# Defect formation energy and maximum gap near the Fermi level across antimony vacancies

This brief covers 12 antimony vacancies. For each, it gives defect formation energy and maximum gap near the Fermi level. The values come from PBEsol calculations run in VASP 6.6.1.

| crystal | crystal structure | defect | defect formation energy (eV) | max. gap near the Fermi level (eV) |
|---|---|---|---|---|
| Ga3SbAsP | Imm2 | Sb vacancy, cell of 29 atoms | 1.7 | 0.30 |
| AlInSbP | Pmm2 | Sb vacancy, cell of 31 atoms | 1.8 | 0.39 |
| Sb4Te5Se | – | Sb vacancy (next to 2 Se and 4 Te), sheet, cell of 19 atoms | 1.6 | 0.41 |
| Mg3Sb2 | C2/m | Sb vacancy, −2% biaxial strain in the (10-10) plane, cell of 29 atoms | 1.3 | 0.44 |
| Sb4Te3S3 | – | Sb vacancy (next to 1 S and 5 Te), sheet, cell of 19 atoms | 1.1 | 0.48 |
| BiSb3Te2Se4 | – | Sb vacancy (site 3 of 3), sheet, cell of 19 atoms | 2.4 | 0.61 |
| Ag3SbS3 | R3c | Sb vacancy, cell of 27 atoms | 2.6 | 0.67 |
| B2SbAs | R3m | Sb vacancy, cell of 27 atoms | 4.8 | 0.83 |
| Sc2Sb2Te3Se3 | – | Sb vacancy (3-fold site), sheet, cell of 19 atoms | 1.6 | 0.89 |
| Na3SbO3 | I-43m | Sb vacancy, cell of 27 atoms | 8.1 | 2.26 |
| SrSb2O6 | P-31m | Sb vacancy, cell of 26 atoms | 13.7 | 2.29 |
| Ba2LaSbO6 | R-3 | Sb vacancy, cell of 39 atoms | 12.8 | 3.58 |

Sorting by defect formation energy roughly sorts by maximum gap near the Fermi level too. The crystals with a higher defect formation energy mostly show a larger maximum gap near the Fermi level. Compare the Sb vacancy in Ga3SbAsP with the Sb vacancy in Sb4Te3S3. The defect formation energy of the Sb vacancy in Ga3SbAsP is higher, at 1.7 eV against 1.1 eV. The maximum gap near the Fermi level of the Sb vacancy in Ga3SbAsP is smaller, at 0.30 eV against 0.48 eV. This breaks the trend. The Sb vacancy in BiSb3Te2Se4 and the Sb vacancy in Sc2Sb2Te3Se3 form another exception. The Sb vacancy in BiSb3Te2Se4 has the higher defect formation energy, at 2.4 eV against 1.6 eV. Yet its maximum gap near the Fermi level is smaller, at 0.61 eV against 0.89 eV. For maximum gap near the Fermi level, the Sb vacancy in Ba2LaSbO6 leads with 3.58 eV. The Sb vacancy in Ga3SbAsP comes last with 0.30 eV. A mean maximum gap near the Fermi level of 2.71 eV holds for the 3 crystals that contain oxygen. The remaining ones average 0.56 eV.